## Band gap, ionisation energy, mean nearest-neighbour distance and surface energy of films with (010) faces

For 15 films with (010) faces, the band gap, ionisation energy, mean nearest-neighbour distance and surface energy were calculated with r2SCAN+D3(BJ), using the unnamed plane-wave code, and the results are collected in the following table.

```
crystal,crystal structure,film,band gap (eV),ionisation energy (eV),mean nearest-neighbour distance (Å),surface energy (J/m²)
Sc4AlGaN6(010),C2/m,9.2 Å,1.34,3.51,2.0523,3.100
YGaIn2N4(010),Cm,3.6 Å,1.77,4.29,1.9547,1.303
Ba3MoO6(010),C2/m,6.0 Å,2.92,4.33,2.1088,0.717
In5AsP3N(010),Imm2,6.1 Å,0.27,4.90,2.4275,0.901
AlGaInAs3(010),Imm2,6.2 Å,0.50,5.21,2.4828,0.882
Zn2SiO4(010),Pbam,4.7 Å,2.15,5.23,1.8112,1.473
SrAgBiSe3(010),P2_1/m,4.2 Å,1.90,5.32,2.6930,0.550
GaIn2AsP2(010),Cc,6.2 Å,0.76,5.44,2.4128,0.858
Al2GaAsP2(010),Imm2,5.9 Å,0.65,5.65,2.3571,1.139
AlGa2P3(010),Imm2,11.7 Å,1.40,5.74,2.3302,1.043
SiGeSnN4(010),P2_1/m,7.8 Å,0.48,5.87,1.7695,2.192
Nb2O5(010),Pmmn,6.4 Å,2.32,6.08,1.8639,0.946
ScTaO4(010),P2/c,17.0 Å,4.56,7.32,1.9344,1.250
Ga2SiGeO7(010),Cm,12.2 Å,2.96,7.60,1.7221,1.698
YTaO4(010),P2/c,11.1 Å,4.71,7.89,1.9530,1.016
```

As a rule, though with some exceptions, the crystals with a higher surface energy are those with a smaller mean nearest-neighbour distance. Sc4AlGaN6(010) departs from this trend. Its surface energy is higher than that of Nb2O5(010) (3.100 J/m² against 0.946 J/m²), yet its mean nearest-neighbour distance is larger (2.0523 Å against 1.8639 Å). The comparison of In5AsP3N(010) with Ba3MoO6(010) likewise departs from the trend. Here In5AsP3N(010) exhibits the higher surface energy (0.901 J/m² versus 0.717 J/m²), yet its mean nearest-neighbour distance of 2.4275 Å is larger than the 2.1088 Å found for Ba3MoO6(010). Of the crystals in the table, 4 contain nitrogen. Their mean surface energy is 1.874 J/m², while that of the remaining crystals is 1.052 J/m².